Crystals that contain sodium: effective hole mass and volume per atom

Using GPAW, the effective hole mass and volume per atom were calculated at the PBEsol level for 7 crystals that contain sodium, and the values are summarised in the following table.

```
crystal     structure  hole mass (mₑ)  volume per atom (Å³)
NaInICl        P4/mmm           0.137                32.985
NaAgTe         P4/nmm           0.153                24.694
CsNaPb2Cl6     P4/mmm           0.174                34.833
Na4Se5S            Cm           0.406                23.431
KNa5Sb2          P3m1           0.651                30.828
Na3LiH4         Pm-3m           0.959                12.394
NaN3             R-3m           2.219                14.401
```

The volume per atom broadly decreases as the effective hole mass increases across the table. This tendency is not without exceptions. CsNaPb2Cl6 has a larger effective hole mass than NaInICl (0.174 mₑ against 0.137 mₑ), yet its volume per atom is larger (34.833 Å³ against 32.985 Å³). At 34.833 Å³, the volume per atom of CsNaPb2Cl6 is the largest in the set. The smallest value, 12.394 Å³, belongs to Na3LiH4.